Summary of maximum gap near the Fermi level and maximum atomic spin moment for point defects in crystals that contain selenium

The table lists the maximum gap near the Fermi level and maximum atomic spin moment of 8 point defects in crystals that contain selenium, calculated with PBEsol in the unnamed code.

| crystal | crystal structure | defect | max. gap near the Fermi level (eV) | max. spin moment of an atom (μB) |
|---|---|---|---|---|
| BaAl2Se2S2 | Cccm | 25% As | 2.418 | 0.4 |
| Mg2SeS | P-4m2 | Mg vacancy, cell of 31 atoms | 2.295 | 0.3 |
| Na4SeSO8 | F222 | Na interstitial, cell of 29 atoms | 1.770 | 0.3 |
| Gd2SeO2 | P-3m1 | 16.7% F | 1.537 | 6.7 |
| AlGaP2Se8 | C2 | 12.5% Cl | 0.900 | 0.1 |
| Ga2TeSe2 | I4_1md | Sb-doped, cell of 30 atoms | 0.860 | 0.3 |
| MgSe | rock salt | Bi-doped, cell of 54 atoms | 0.790 | 0.3 |
| ZnSe | zinc blende | far pair of Fe dopants, cell of 54 atoms | 0.471 | 3.2 |

The maximum gap near the Fermi level and the maximum atomic spin moment did not appear to be related in any clear way here. The maximum gap near the Fermi level ranged from 0.471 eV for ZnSe (far pair of Fe dopants) to 2.418 eV for BaAl2Se2S2 with 25% As.